Films with (10-10) faces: ionisation energy, minimum direct gap and electron affinity

For 14 films with (10-10) faces, the ionisation energy, minimum direct gap and electron affinity were calculated with LAK using VASP, and the results are given below. The crystal structures had been relaxed with PBEsol before these calculations.

| crystal | crystal structure | film | ionisation energy (eV) | minimum direct gap (eV) | electron affinity (eV) |
|---|---|---|---|---|---|
| Li2ZrF6(10-10) | P-31m | 12.9 Å | 9.36 | 7.49 | 1.865 |
| SiO2(10-10) | P3_121 | 10.0 Å | 8.18 | 4.52 | 3.660 |
| MgO(10-10) | wurtzite | 11.4 Å | 5.74 | 3.53 | 2.383 |
| AlN(10-10) | wurtzite | 10.8 Å | 5.88 | 3.26 | 2.752 |
| AlP(10-10) | wurtzite | 10.0 Å | 6.11 | 2.65 | 3.665 |
| ZnSe(10-10) | wurtzite | 13.8 Å | 5.97 | 2.51 | 3.457 |
| GaN(10-10) | wurtzite | 11.0 Å | 5.92 | 2.14 | 3.772 |
| Al6SbAs3P2(10-10) | P31m | 18.1 Å | 5.60 | 2.08 | 3.581 |
| AlSb(10-10) | wurtzite | 15.0 Å | 4.97 | 1.50 | 3.633 |
| PbSnS2(10-10) | R-3m | 4.8 Å | 4.92 | 1.13 | 3.788 |
| Ge(10-10) | P6_3/mmc | 13.8 Å, H-capped | 4.36 | 1.13 | 3.353 |
| InAs(10-10) | wurtzite | 14.9 Å | 5.13 | 0.99 | 4.139 |
| Sn3Se2S(10-10) | P-3m1 | 10.8 Å | 4.42 | 0.47 | 3.945 |
| Na3Bi(10-10) | P6_3/mmc | 4.7 Å | 2.77 | 0.22 | 2.546 |

Li2ZrF6(10-10) had the largest minimum direct gap in the table (7.49 eV), and Na3Bi(10-10) had the smallest minimum direct gap (0.22 eV). A larger minimum direct gap generally went together with a higher ionisation energy. One exception was MgO(10-10): its minimum direct gap was larger than that of ZnSe(10-10) (3.53 eV against 2.51 eV), yet its ionisation energy was lower (5.74 eV against 5.97 eV).